# Computed elastic constant C11, maximum zone-centre phonon frequency without LO shift, band gap and Poisson's ratio of crystals of space group P31m

What you see in the table are the elastic constant C11, maximum zone-centre phonon frequency without LO shift, band gap and Poisson's ratio of 11 crystals of space group P31m, calculated with PBE using VASP 6.6.1.

| crystal | C11 (GPa) | max. phonon at Γ, no LO shift (cm⁻¹) | band gap (eV) | Poisson's ratio |
|---|---|---|---|---|
| Zn3Si2GeN6 | 276.86 | 951.00 | 0.000 | 0.271 |
| Al2Ga3InP3N3 | 177.93 | 541.90 | 0.000 | 0.277 |
| Al3Ga2InSb6 | 85.29 | 301.41 | 0.193 | 0.255 |
| Sc5AlN6 | 229.80 | 647.36 | 0.751 | 0.312 |
| MgZn5O6 | 187.37 | 517.60 | 1.124 | 0.352 |
| ZrSi5C6 | 373.74 | 884.42 | 1.317 | 0.239 |
| Al3Ga2InP6 | 141.46 | 410.77 | 1.554 | 0.258 |
| Al5InP6 | 141.07 | 434.86 | 1.868 | 0.269 |
| Si5PbC6 | 414.43 | 864.96 | 2.014 | 0.178 |
| Si5SnC6 | 436.29 | 847.89 | 2.469 | 0.177 |
| Al5GaN6 | 365.33 | 709.10 | 3.622 | 0.243 |

The maximum zone-centre phonon frequency without LO shift is highest for Zn3Si2GeN6 (951.00 cm⁻¹) and lowest for Al3Ga2InSb6 (301.41 cm⁻¹). Roughly speaking, the crystals that have the higher maximum zone-centre phonon frequency without LO shift are also the ones with the higher elastic constant C11, though there are exceptions. Zn3Si2GeN6 and Si5SnC6 go against the trend. Zn3Si2GeN6 has the higher maximum zone-centre phonon frequency without LO shift of the two (951.00 cm⁻¹ versus 847.89 cm⁻¹), but its elastic constant C11 of 276.86 GPa is lower than the 436.29 GPa we get for Si5SnC6.